Computed values of lattice parameter b and density for crystals of space group C222 that contain arsenic

The table lists the lattice parameter b and density of 6 crystals of space group C222 that contain arsenic, calculated with MACE-MPA-0+D3(BJ) in MACE.

| crystal | b (Å) | density (g/cm³) |
|---|---|---|
| AlGa5As6 | 17.02 | 4.999 |
| Al2Ga3InAs6 | 17.27 | 4.820 |
| Al2InAs3 | 17.41 | 4.447 |
| AlGa3In2As6 | 17.44 | 5.116 |
| Ga2InAs3 | 17.46 | 5.338 |
| Al6Sb4AsP | 17.84 | 4.008 |

The highest density in the table belongs to Ga2InAs3, the lowest density to Al6Sb4AsP. The density does not follow the lattice parameter b in any recognisable way within this table.